Calculated volume per atom, density and density of states near the Fermi level of crystals that contain ruthenium

Calculations with LAK in VASP give the volume per atom, density and density of states near the Fermi level of the 7 crystals that contain ruthenium collected in the table.

| crystal | structure | volume per atom (Å³) | density (g/cm³) | DOS within 0.2 eV of the Fermi level (states/eV per atom) |
|---|---|---|---|---|
| NdRuO3 | cubic perovskite | 12.773 | 7.63 | 1.5 |
| Ru4AsP | P4mm | 14.682 | 9.62 | 0.9 |
| Ru4BiP | P4mm | 16.747 | 10.65 | 0.9 |
| LaRu2P2 | I4/mmm | 18.394 | 7.28 | 0.5 |
| RuS2 | rutile | 18.124 | 5.04 | 0.4 |
| Al3Ru2 | I4/mmm | 13.824 | 6.80 | 0.2 |
| Ba2RuSnO6 | P4/mmm | 14.005 | 7.00 | 0.2 |

Of all the crystals listed, LaRu2P2 has the largest volume per atom (18.394 Å³) and NdRuO3 the smallest (12.773 Å³). In this table, volume per atom and density of states near the Fermi level show no clear relation to each other.